## Table of mean nearest-neighbour distance, electron affinity and surface energy for films with (100) faces

My calculations with r2SCAN in VASP 6.6.1 gave the mean nearest-neighbour distance, electron affinity and surface energy of the 6 films with (100) faces shown in the table.

| crystal | crystal structure | film | mean nearest-neighbour distance (Å) | electron affinity (eV) | surface energy (J/m²) |
|---|---|---|---|---|---|
| TiO2(100) | rutile | 6.9 Å | 1.875 | 5.6 | 1.067 |
| ZrO2(100) | C2/m | 19.0 Å | 2.005 | 2.5 | 1.014 |
| ZrTiO4(100) | Pmma | 3.9 Å | 1.901 | 4.1 | 0.804 |
| Al5AsP4(100) | Imm2 | 3.9 Å | 2.293 | 3.6 | 0.798 |
| NaMgSb(100) | P4/nmm | 11.5 Å | 2.923 | 3.0 | 0.550 |
| RbAuI3(100) | C2/m | 17.6 Å | 2.857 | 4.6 | 0.128 |

As far as I can see, the mean nearest-neighbour distance tends to be smaller where the surface energy is higher, with some exceptions. I noticed at least one case that does not fit. With 1.014 J/m², the surface energy of ZrO2(100) is higher than the 0.804 J/m² of ZrTiO4(100), but the mean nearest-neighbour distance of ZrO2(100) is larger, at 2.005 Å against 1.901 Å. I split the table into the 3 crystals that contain oxygen and the rest. The first group has a mean surface energy of 0.962 J/m², the second one of 0.492 J/m². I found the highest surface energy for TiO2(100), at 1.067 J/m², while the lowest belongs to RbAuI3(100), at 0.128 J/m².